**Calculated minimum optical phonon frequency, band gap and maximum zone-centre phonon frequency without LO shift of crystals that contain magnesium**

The minimum optical phonon frequency, band gap and maximum zone-centre phonon frequency without LO shift of 7 crystals that contain magnesium are shown below. They were computed with the unnamed plane-wave code at the PBEsol+D3(BJ) level.

| crystal | min. optical phonon at Γ (cm⁻¹) | band gap (eV) | max. phonon at Γ, no LO shift (cm⁻¹) |
|---|---|---|---|
| Mg2Al2Se5 (P-3m1) | 39 | 1.34 | 479.58 |
| Mg2SnO4 (spinel) | 148 | 2.10 | 718.17 |
| Mg2ZnO3 (P-3m1) | 147 | 3.24 | 628.02 |
| Mg2SiSnO6 (R3) | 199 | 3.64 | 706.68 |
| MgO2 (Pa-3) | 216 | 4.02 | 914.12 |
| Mg2TiO4 (spinel) | 198 | 4.59 | 782.39 |
| Mg2SiO4 (spinel) | 204 | 5.12 | 824.93 |

Mg2SiO4 has the largest band gap in the table (5.12 eV). The smallest belongs to Mg2Al2Se5 (1.34 eV). The table shows a tendency. The larger the band gap, the higher the minimum optical phonon frequency, in most cases. The tendency does not hold for Mg2ZnO3 and Mg2SnO4. The band gap of Mg2ZnO3 is larger: 3.24 eV against 2.10 eV. But its minimum optical phonon frequency is lower: 147 cm⁻¹ against 148 cm⁻¹.